This table holds the ionisation energy and mean nearest-neighbour distance of 10 single layers that contain selenium, calculated with PBEsol+D3 in SIESTA.

| crystal | ionisation energy (eV) | mean nearest-neighbour distance (Å) |
|---|---|---|
| Bi2Se3 | 6.00 | 2.90 |
| Sb2Se3 | 5.21 | 2.74 |
| ZnBi2Se4 | 5.62 | 2.77 |
| HgPbSe2 | 6.02 | 2.71 |
| InSe | 6.02 | 2.66 |
| AlGa5Te5Se | 4.99 | 2.53 |
| SnSe2 | 6.11 | 2.74 |
| In3Se2S | 6.08 | 2.59 |
| Al2SeS | 5.99 | 2.39 |
| GaSe | 5.78 | 2.45 |

I get the largest mean nearest-neighbour distance for Bi2Se3, at 2.90 Å, and the smallest mean nearest-neighbour distance for Al2SeS, at 2.39 Å. Set side by side, the mean nearest-neighbour distances and ionisation energies of these crystals show no clear pattern.